# Densities of states near the Fermi level of crystals that contain silver

The table below lists the densities of states near the Fermi level of 11 crystals that contain silver, calculated with PBE+SOC in FLEUR. All structures were first relaxed with PBEsol and then used as they were. Unlike the other columns, the mean atomic mass is simply worked out from the formula.

```
crystal    structure  mean atomic mass (u)  DOS within 0.2 eV of the Fermi level (states/eV per atom)
AgMo3     Cu3Au type                  98.9                                                      0.615
YAgSb2        P4/nmm                 110.1                                                      0.274
NaAg4Sb2        R-3m                  99.7                                                      0.287
ZrAg          P4/nmm                  99.5                                                      0.563
ZnAg3     Cu3Au type                  97.2                                                      0.270
NaAg4Bi2        R-3m                 124.6                                                      0.288
LiAg7          Fm-3m                  95.3                                                      0.291
Al2Cu5Ag        R-3m                  59.9                                                      0.270
AlCuAgPt        Pmmm                  98.4                                                      0.371
Al4Ag           I4/m                  43.2                                                      0.356
AgAu          P4/mmm                 152.4                                                      0.236
```

We see no clear connection between the density of states near the Fermi level and the mean atomic mass among these crystals. At the top of the range in density of states near the Fermi level sits AgMo3 with 0.615 states/eV per atom, and at the bottom AgAu with 0.236 states/eV per atom.